# Computed band gaps for selected crystals of space group P6_222

We calculated the band gaps for 6 crystals of space group P6_222 with HSE06 in VASP 6.6.1. The results are given in the table. The structures used here had first been relaxed with a different method, r2SCAN. Unlike the other columns, the mean atomic mass was not calculated but taken from the chemical formula.

| crystal | mean atomic mass (u) | band gap (eV) |
|---|---|---|
| CO2 | 15 | 8.5 |
| SiO2 | 20 | 7.5 |
| TiO2 | 27 | 5.0 |
| CrSi2 | 36 | 1.4 |
| SnO2 | 50 | 3.7 |
| WAs2 | 111 | 0.0 |

The largest band gap in the table belonged to CO2, at 8.5 eV, while WAs2 had the smallest band gap, at 0.0 eV. The table showed a tendency for the band gap to be smaller in crystals whose mean atomic mass was higher. For SnO2 compared with CrSi2, the tendency was reversed. The mean atomic mass was 50 u against 36 u, while the band gap was 3.7 eV against 1.4 eV, so SnO2 had the higher mean atomic mass and still the larger band gap.